# Density of states near the Fermi level and defect formation energy in a set of lanthanum vacancies in crystals that contain lanthanum

The table lists 14 lanthanum vacancies in crystals that contain lanthanum. For each, it gives the density of states near the Fermi level and defect formation energy. All values were calculated with r2SCAN in the unnamed code.

```json
[
  {"crystal": "Ca3La3Pb2", "crystal structure": "R-3m", "defect": "La vacancy, cell of 31 atoms", "DOS within 0.4 eV of the Fermi level (states/eV per atom)": 0.76, "defect formation energy (eV)": 1.0},
  {"crystal": "La", "crystal structure": "fcc", "defect": "La vacancy, cell of 35 atoms", "DOS within 0.4 eV of the Fermi level (states/eV per atom)": 1.58, "defect formation energy (eV)": 1.4},
  {"crystal": "LaB5C", "crystal structure": "P4mm", "defect": "La vacancy, cell of 55 atoms", "DOS within 0.4 eV of the Fermi level (states/eV per atom)": 0.18, "defect formation energy (eV)": 1.9},
  {"crystal": "LaY", "crystal structure": "R3m", "defect": "La vacancy (site 2 of 3), cell of 23 atoms", "DOS within 0.4 eV of the Fermi level (states/eV per atom)": 1.52, "defect formation energy (eV)": 2.1},
  {"crystal": "LaAu", "crystal structure": "Cmcm", "defect": "La vacancy, −0.5% biaxial strain in the (001) plane, cell of 23 atoms", "DOS within 0.4 eV of the Fermi level (states/eV per atom)": 0.79, "defect formation energy (eV)": 2.6},
  {"crystal": "LaAl2Ge2", "crystal structure": "P-3m1", "defect": "La vacancy, −1.5% biaxial strain in the (0001) plane, cell of 44 atoms", "DOS within 0.4 eV of the Fermi level (states/eV per atom)": 0.29, "defect formation energy (eV)": 2.7},
  {"crystal": "LaIr3B2", "crystal structure": "P6/mmm", "defect": "La vacancy, cell of 35 atoms", "DOS within 0.4 eV of the Fermi level (states/eV per atom)": 0.36, "defect formation energy (eV)": 3.0},
  {"crystal": "LaSb", "crystal structure": "rock salt", "defect": "La vacancy, cell of 31 atoms", "DOS within 0.4 eV of the Fermi level (states/eV per atom)": 0.34, "defect formation energy (eV)": 3.1},
  {"crystal": "LaSi2", "crystal structure": "I4_1/amd", "defect": "La vacancy, cell of 29 atoms", "DOS within 0.4 eV of the Fermi level (states/eV per atom)": 0.41, "defect formation energy (eV)": 3.8},
  {"crystal": "LaYAl6", "crystal structure": "P-6m2", "defect": "La vacancy, cell of 47 atoms", "DOS within 0.4 eV of the Fermi level (states/eV per atom)": 0.36, "defect formation energy (eV)": 3.8},
  {"crystal": "LaGa3Cu", "crystal structure": "I4mm", "defect": "La vacancy, cell of 24 atoms", "DOS within 0.4 eV of the Fermi level (states/eV per atom)": 0.36, "defect formation energy (eV)": 4.3},
  {"crystal": "LaPt3Si", "crystal structure": "P4mm", "defect": "La vacancy, cell of 29 atoms", "DOS within 0.4 eV of the Fermi level (states/eV per atom)": 0.38, "defect formation energy (eV)": 4.5},
  {"crystal": "LaIr3Ge2", "crystal structure": "P6/mmm", "defect": "La vacancy, cell of 35 atoms", "DOS within 0.4 eV of the Fermi level (states/eV per atom)": 0.38, "defect formation energy (eV)": 4.6},
  {"crystal": "La3Pt3Bi4", "crystal structure": "I-43d", "defect": "La vacancy, cell of 39 atoms", "DOS within 0.4 eV of the Fermi level (states/eV per atom)": 0.76, "defect formation energy (eV)": 4.8}
]
```

The La vacancy in La has the highest density of states near the Fermi level in the table, at 1.58 states/eV per atom. The La vacancy in LaB5C has the lowest, at 0.18 states/eV per atom. Compare the density of states near the Fermi level with the defect formation energy. No clear pattern appears.

Defects are treated as neutral. Any atom added or removed is exchanged with its pure element.